10 point defects in crystals that contain selenium were calculated with r2SCAN+rVV10 in the unnamed plane-wave code. The table gives their maximum shift of a host atom and maximum gap near the Fermi level.

| crystal | crystal structure | defect | max. shift of a host atom (Å) | max. gap near the Fermi level (eV) |
|---|---|---|---|---|
| InCuSiSe4 | I-4 | Si vacancy, cell of 34 atoms | 0.80 | 1.07 |
| Pb6Te2Se3S | C2/m | Pb interstitial, cell of 37 atoms | 1.36 | 0.20 |
| Ge4TeSe2S | Pm | Te vacancy, cell of 31 atoms | 0.61 | 0.71 |
| WMoTe2Se2 | P3m1 | Mo-on-W antisite (site 1 of 2), cell of 36 atoms | 0.01 | 0.56 |
| ZnHgSeS | P3m1 | Hg vacancy (next to 3 S and 1 Se), cell of 31 atoms | 0.30 | 0.80 |
| Ga2In2TeSe3 | R3m | Te-on-Se antisite (site 3 of 3), cell of 32 atoms | 0.07 | 0.44 |
| GeBi3SbSe7 | P3m1 | Sb interstitial, cell of 37 atoms | 0.79 | 0.24 |
| Pb2SeS | P2/m | Pb vacancy (site 2 of 4), cell of 23 atoms | 0.16 | 0.72 |
| Hf2SnSe3S3 | P3m1 | Se-on-S antisite (site 1 of 3), cell of 63 atoms | 0.03 | 0.50 |
| WMo3Te7Se | P3m1 | W-on-Mo antisite (site 3 of 3), cell of 36 atoms | 0.01 | 0.48 |

The maximum gap near the Fermi level is largest for the Si vacancy in InCuSiSe4 at 1.07 eV and smallest for the Pb interstitial in Pb6Te2Se3S at 0.20 eV. Sorting by maximum shift of a host atom gives no recognizable pattern in maximum gap near the Fermi level. The Si vacancy in InCuSiSe4: maximum shift of a host atom 0.80 Å, maximum gap near the Fermi level 1.07 eV. The Sb interstitial in GeBi3SbSe7: maximum shift of a host atom 0.79 Å, maximum gap near the Fermi level 0.24 eV. Close in maximum shift of a host atom, far apart in maximum gap near the Fermi level.